Here are the calculated minimum direct gap and formation energy for 8 crystals of space group Pmmn, obtained with PBE in SIESTA. The mean atomic mass in the table is not a calculated result. It follows from the formula.

\begin{tabular}{lrrr}
\hline
crystal & minimum direct gap (eV) & mean atomic mass (u) & formation energy (eV/atom) \\
\hline
ZrHfSe4 & 0.3 & 97.60 & -1.0875 \\
Ag2BrF & 0.4 & 78.66 & -0.7343 \\
ZrHfS4 & 0.8 & 66.33 & -1.4262 \\
ZrHfO4 & 4.1 & 55.62 & -3.4699 \\
InBN2 & 0.6 & 38.41 & -0.1081 \\
Na2BrF & 3.3 & 36.22 & -2.1736 \\
Li2BrF & 3.7 & 28.20 & -2.1921 \\
ScAlN2 & 0.9 & 24.99 & -1.7273 \\
\hline
\end{tabular}

As a tendency, a larger minimum direct gap goes with a lower formation energy. Not every pair follows the tendency. InBN2 has a larger minimum direct gap than ZrHfSe4 (0.6 eV against 0.3 eV), yet its formation energy of -0.1081 eV/atom is higher than the -1.0875 eV/atom of ZrHfSe4. With one element replaced by the next down its group, the formation energy rises throughout: ZrHfO4 -3.4699 eV/atom, ZrHfS4 -1.4262 eV/atom, ZrHfSe4 -1.0875 eV/atom.